The distance to the site's neighbours and change in volume per atom given below for 9 point defects in crystals that contain cobalt were obtained from CHGNet 0.3.0 calculations performed with the chgnet package.

| crystal | crystal structure | defect | mean distance to neighbours (Å) | change in volume (%) |
|---|---|---|---|---|
| Co2NiSi6 | I4/mmm | Sn-doped, cell of 36 atoms | 2.49 | 2.91 |
| Fe3CoNi8 | Pmmm | 6.25% Al | 2.51 | 1.27 |
| CoAgO2 | P6_3/mmc | 8.33% Zn | 2.08 | 1.10 |
| CoNi3Si8 | Cmmm | 6.25% As | 2.61 | 1.10 |
| Mn2FeCo3Ni6 | Pmm2 | 8.33% Li | 2.52 | 0.33 |
| Mg2CoO4 | spinel | Ni-doped, cell of 28 atoms | 1.87 | 0.31 |
| VCo2WSi2 | Pmc2_1 | 25% Ni | 2.61 | 0.24 |
| CoCu2Ag | P3m1 | 11.1% Fe | 2.68 | 0.16 |
| AlCo | CsCl type | 12.5% Zn | 2.48 | −0.09 |

The data do not reveal any clear connection between the distance to the site's neighbours and the change in volume per atom. Across the table, the distance to the site's neighbours is largest for CoCu2Ag with 11.1% Fe (2.68 Å) and smallest for Ni-doped Mg2CoO4 (1.87 Å).